For 12 crystals of four elements, the minimum direct gap, density and mean nearest-neighbour distance were calculated with PBEsol in SIESTA, and the table gathers the results.

<table>
<tr><th>crystal</th><th>minimum direct gap (eV)</th><th>density (g/cm³)</th><th>mean nearest-neighbour distance (Å)</th></tr>
<tr><td>Na2Ta2S3O3 (R3)</td><td>1.15</td><td>5.7</td><td>2.186</td></tr>
<tr><td>Lu2ScGaS6 (P-6m2)</td><td>0.57</td><td>4.9</td><td>2.496</td></tr>
<tr><td>AlGaCu2O4 (Imm2)</td><td>1.45</td><td>5.7</td><td>1.879</td></tr>
<tr><td>Al3CuP2Se2 (P-4m2)</td><td>0.89</td><td>3.6</td><td>2.389</td></tr>
<tr><td>ZnHg2PbTe4 (R3m)</td><td>0.46</td><td>6.8</td><td>2.820</td></tr>
<tr><td>AlGaAsP (Pmm2)</td><td>1.42</td><td>3.9</td><td>2.404</td></tr>
<tr><td>AgSiBO4 (I-4)</td><td>3.03</td><td>4.5</td><td>1.628</td></tr>
<tr><td>AlInHgTe4 (I-4)</td><td>0.95</td><td>6.3</td><td>2.694</td></tr>
<tr><td>Ba2TaBiO6 (R-3)</td><td>2.54</td><td>8.1</td><td>2.168</td></tr>
<tr><td>MgHfSi2O7 (C2)</td><td>4.82</td><td>4.9</td><td>1.714</td></tr>
<tr><td>Cs2IBrO6 (Cm)</td><td>2.29</td><td>5.1</td><td>2.054</td></tr>
<tr><td>Ga4SbAs2P3 (Cm)</td><td>0.59</td><td>4.6</td><td>2.428</td></tr>
</table>

At the top stands MgHfSi2O7, whose minimum direct gap of 4.82 eV is the largest in the table. At the other end lies ZnHg2PbTe4, at 0.46 eV. In most rows, mean nearest-neighbour distance and minimum direct gap pull in opposite directions: a larger mean nearest-neighbour distance usually comes with a smaller minimum direct gap.

The rule does not hold for every pair. AlInHgTe4 has a larger mean nearest-neighbour distance than Ga4SbAs2P3 (2.694 Å against 2.428 Å), yet a larger minimum direct gap (0.95 eV against 0.59 eV). A mean minimum direct gap of 2.55 eV for the 6 crystals that contain oxygen stands against 0.81 eV for all the others.